## Density, mean nearest-neighbour distance and formation energy for a set of crystals of three elements

We consider here 8 crystals of three elements, whose density, mean nearest-neighbour distance and formation energy were computed with PBE in VASP and are listed in the table that follows.

```json
[
  {"crystal": "ZrTaF6", "structure": "Fm-3m", "density (g/cm³)": 4.394, "mean nearest-neighbour distance (Å)": 2.069, "formation energy (eV/atom)": -2.86},
  {"crystal": "TiNbO4", "structure": "I4_1md", "density (g/cm³)": 4.971, "mean nearest-neighbour distance (Å)": 2.002, "formation energy (eV/atom)": -2.81},
  {"crystal": "MgSn2O5", "structure": "Cmcm", "density (g/cm³)": 5.251, "mean nearest-neighbour distance (Å)": 2.041, "formation energy (eV/atom)": -1.89},
  {"crystal": "TaWB4", "structure": "P-6m2", "density (g/cm³)": 11.845, "mean nearest-neighbour distance (Å)": 1.950, "formation energy (eV/atom)": -0.49},
  {"crystal": "TiNbSi4", "structure": "Amm2", "density (g/cm³)": 4.775, "mean nearest-neighbour distance (Å)": 2.518, "formation energy (eV/atom)": -0.49},
  {"crystal": "CsW2S6", "structure": "Fd-3m", "density (g/cm³)": 4.591, "mean nearest-neighbour distance (Å)": 2.544, "formation energy (eV/atom)": -0.44},
  {"crystal": "Si2Ge3Sn3", "structure": "Cm", "density (g/cm³)": 4.775, "mean nearest-neighbour distance (Å)": 2.528, "formation energy (eV/atom)": 0.15},
  {"crystal": "Si4Ge3Pb3", "structure": "Imm2", "density (g/cm³)": 5.771, "mean nearest-neighbour distance (Å)": 2.542, "formation energy (eV/atom)": 0.27}
]
```

The extremes of mean nearest-neighbour distance are found in CsW2S6 (2.544 Å) and TaWB4 (1.950 Å). Taken as a whole, the table shows the formation energy increasing with the mean nearest-neighbour distance, albeit not in every case. The tendency does not hold for ZrTaF6 and TaWB4. Although the mean nearest-neighbour distance of ZrTaF6 is larger (2.069 Å as against 1.950 Å), its formation energy of −2.86 eV/atom is lower than the −0.49 eV/atom of TaWB4.